The table covers 6 crystals that contain caesium. Its columns give the density and minimum direct gap. Every value comes from a calculation with PBEsol in Quantum ESPRESSO.

```
crystal,density (g/cm³),minimum direct gap (eV)
CsCdN3O6 (R3),3.955,2.3
Cs2Pt (P6_3/mmc),7.349,1.9
CsPbI3 (Amm2),5.093,1.3
CsPbBr3 (Amm2),4.909,1.7
CsRbSn2Cl6 (P4/mmm),3.337,0.5
CsRbZrF6 (P3m1),4.249,7.0
```

The density is highest for Cs2Pt and lowest for CsRbSn2Cl6. The values are 7.349 g/cm³ and 3.337 g/cm³. The table shows no clear relation between the minimum direct gap and the density.